**Table of minimum direct gaps for crystals that contain sodium**

We calculated the minimum direct gaps of 13 crystals that contain sodium with r2SCAN, using VASP 6.6.1, and list them in the following table. The structures had been relaxed with PBEsol before these calculations. The mean atomic mass is not a calculated result but follows from the chemical formula.

```
crystal             minimum direct gap (eV)  mean atomic mass (u)
Na3Bi (Fm-3m)                         0.284                    69
NaLiCu2Se2 (P4mm)                     0.903                    52
K2Na2Br2O (I4/mmm)                    1.597                    43
NaInPI (R3m)                          1.696                    74
BaNaZrBiO6 (F-43m)                    1.823                    56
Na2TaNbO6 (R3)                        3.074                    42
NaTaO3 (Pnma)                         3.166                    50
NaSbO3 (R-3)                          3.581                    39
Na2TeO3 (Pma2)                        3.584                    37
NaHS (Pbcm)                           3.831                    19
NaIO3 (P2_13)                         4.204                    40
Na3LiAl4O8 (C2)                       4.560                    19
Na4H3F (Pm-3m)                        5.317                    14
```

- Values of minimum direct gap range from 0.284 eV for Na3Bi to 5.317 eV for Na4H3F.
- A higher mean atomic mass mostly goes with a smaller minimum direct gap, though not in every case.
- Compared with NaLiCu2Se2, NaInPI has a higher mean atomic mass (74 u versus 52 u) and yet a larger minimum direct gap (1.696 eV versus 0.903 eV).
- The comparison of BaNaZrBiO6 with K2Na2Br2O also runs against the tendency. BaNaZrBiO6 has a higher mean atomic mass, 56 u compared with 43 u, while its minimum direct gap, 1.823 eV, is larger than that of K2Na2Br2O, 1.597 eV.